### Crystals of space group R-3: minimum direct gap and volume per atom

Here are minimum direct gap and volume per atom for 11 crystals of space group R-3. The calculations used PBE and were carried out in Quantum ESPRESSO.

| crystal | minimum direct gap (eV) | volume per atom (Å³) |
|---|---|---|
| KSbO3 | 2.815 | 16.1 |
| Na2PtO6 | 1.296 | 11.9 |
| Ba6Na2BiSbO12 | 2.083 | 17.5 |
| Na2MgSi2O6 | 3.678 | 12.4 |
| LaTaPb2O6 | 2.858 | 15.9 |
| ZnSiCl6 | 2.215 | 21.6 |
| La2TiSnO6 | 1.405 | 14.9 |
| Li2HgSi2O6 | 1.947 | 13.4 |
| La2WO6 | 3.138 | 20.6 |
| Y6WO12 | 3.207 | 13.7 |
| KSbN2O8 | 2.252 | 12.4 |

The volume per atom ranges from 11.9 Å³ for Na2PtO6 to 21.6 Å³ for ZnSiCl6. Knowing the minimum direct gap of a crystal here says little about its volume per atom. ZnSiCl6 and KSbN2O8 have nearly the same minimum direct gap, 2.215 eV and 2.252 eV. Their volumes per atom differ clearly, at 21.6 Å³ and 12.4 Å³. Volumes from PBE tend to be a little too large. As a result, densities tend to be a little too low.